Here are densities of states near the Fermi level for 6 crystals of space group I4/mmm that contain silicon. The calculations used r2SCAN+rVV10 and were carried out in VASP. The structures used here come from an earlier relaxation with r2SCAN. The column of mean atomic mass comes from the chemical formula alone.

| crystal | mean atomic mass (u) | DOS within 0.2 eV of the Fermi level (states/eV per atom) |
|---|---|---|
| LaOs2Si2 | 115.1 | 0.450 |
| WSi2 | 80.0 | 0.068 |
| YRu2Si2 | 69.4 | 0.460 |
| ZrSi2 | 49.1 | 0.710 |
| YSi2 | 48.4 | 0.316 |
| CoNi2Si6 | 38.3 | 0.140 |

The density of states near the Fermi level ranges from 0.068 states/eV per atom for WSi2 to 0.710 states/eV per atom for ZrSi2. Sorting by mean atomic mass gives no clear order in density of states near the Fermi level. ZrSi2 and YSi2 have nearly the same mean atomic mass, 49.1 u and 48.4 u. Their densities of states near the Fermi level differ clearly, at 0.710 states/eV per atom and 0.316 states/eV per atom.